Let's start with the table. It has 6 crystals of space group P3m1, and the transverse speed of sound, longitudinal speed of sound, Poisson's ratio and elastic constant C33 for each come from calculations with SevenNet-0 in SevenNet 0.13.0.

| crystal | transverse speed of sound (km/s) | longitudinal speed of sound (km/s) | Poisson's ratio | C33 (GPa) |
|---|---|---|---|---|
| Ta2WCN2 | 2.73 | 5.2 | 0.309 | 546.25 |
| AlBAsN | 3.41 | 7.0 | 0.345 | 292.63 |
| PtRhRu2 | 1.90 | 4.8 | 0.408 | 354.25 |
| ZrHfVO6 | 3.32 | 6.7 | 0.335 | 277.76 |
| Hf2AlCu | 1.13 | 3.1 | 0.422 | 123.45 |
| TiMoC | 3.68 | 6.9 | 0.304 | 363.34 |

For Poisson's ratio, the two ends are Hf2AlCu at 0.422 and TiMoC at 0.304. A crystal with a higher transverse speed of sound here usually has a lower Poisson's ratio, though it isn't a strict rule. Against the trend, AlBAsN has a higher transverse speed of sound than Ta2WCN2, 3.41 km/s against 2.73 km/s, and a Poisson's ratio that is higher, 0.345 against 0.309.